## Calculated maximum shift of a host atom and outward shift of the neighbours of point defects in crystals that contain fluorine

The table below lists the maximum shift of a host atom and outward shift of the neighbours of 14 point defects in crystals that contain fluorine, calculated with r2SCAN in VASP.

```
crystal,crystal structure,defect,max. shift of a host atom (Å),mean outward shift of neighbours (Å)
NaHF2,I4/mcm,"Na vacancy, cell of 31 atoms",0.265,0.110
KMgF3,cubic perovskite,"Mg vacancy, cell of 39 atoms",0.087,0.075
RbCdF3,cubic perovskite,"Cd vacancy, cell of 39 atoms",0.256,0.125
TlAgGeF6,F-43m,"Ag-on-Tl antisite, cell of 36 atoms",0.149,-0.133
Mg3CdF8,P2/m,"F vacancy (site 3 of 4), cell of 23 atoms",2.681,0.001
H4NF,P6_3mc,"H vacancy (site 2 of 2), cell of 35 atoms",0.610,0.610
SrBiS2F,–,"F vacancy, sheet, cell of 19 atoms",0.409,0.186
ZrVF6,Fm-3m,"Zr-on-V antisite, cell of 32 atoms",0.073,0.020
Cs2AgBiF6,Fm-3m,"Ag-on-Cs antisite, cell of 30 atoms",0.889,0.010
InBF4,Pnma,"F vacancy (site 1 of 3), cell of 23 atoms",0.747,0.001
PdF3,R-3c,"F vacancy, cell of 31 atoms",0.138,-0.091
FeF3,R-3c,"Fe vacancy, cell of 31 atoms",0.224,0.194
BaSr3F8,Pm-3m,"F vacancy, cell of 23 atoms",0.034,0.007
SrF2,fluorite,"Sr vacancy, cell of 23 atoms",0.158,0.158
```

Knowing the outward shift of the neighbours of a crystal in this table gives little indication of its maximum shift of a host atom. Values of the outward shift of the neighbours extend from 0.610 Å in the case of the H vacancy in H4NF to -0.133 Å in the case of the Ag-on-Tl antisite in TlAgGeF6.